## Minimum direct gap and mean nearest-neighbour distance of crystals that contain nitrogen

The minimum direct gap and mean nearest-neighbour distance of 18 crystals that contain nitrogen were calculated with MS1 in VASP and are tabulated below.

| crystal | structure | minimum direct gap (eV) | mean nearest-neighbour distance (Å) |
|---|---|---|---|
| LiMgN | half-Heusler | 3.0 | 2.14 |
| MgGeN2 | I-42d | 3.1 | 1.92 |
| Mg3BN3 | P4/mmm | 0.8 | 1.75 |
| Sc3AlInN5 | R3m | 2.1 | 2.22 |
| Sc3InN4 | Cmmm | 1.3 | 2.26 |
| KN3 | R-3m | 4.8 | 1.61 |
| YSc3InN5 | R3m | 1.8 | 2.30 |
| Sc3AlN4 | Cmmm | 0.8 | 2.19 |
| TiCdN2 | I-42d | 2.8 | 2.02 |
| LiN3 | R-3m | 4.6 | 1.45 |
| Sc3GaN4 | Cmmm | 1.0 | 2.21 |
| MgTiN2 | I-42d | 3.1 | 1.97 |
| AlN | wurtzite | 4.8 | 1.89 |
| Si3N4 | P6_3/m | 5.2 | 1.73 |
| NaN3 | R-3m | 4.9 | 1.51 |
| Sc3GaInN5 | R3m | 2.2 | 2.24 |
| CaTiN2 | I-42d | 3.1 | 2.06 |
| BeGeN2 | I-42d | 3.8 | 1.79 |

The minimum direct gap broadly runs against the mean nearest-neighbour distance: crystals whose mean nearest-neighbour distance is larger mostly have a smaller minimum direct gap. The tendency does not hold for LiMgN and Mg3BN3: the mean nearest-neighbour distance of LiMgN is larger (2.14 Å against 1.75 Å), while its minimum direct gap is larger (3.0 eV against 0.8 eV). The mean nearest-neighbour distance increases steadily down the group: LiN3 1.45 Å, NaN3 1.51 Å, KN3 1.61 Å.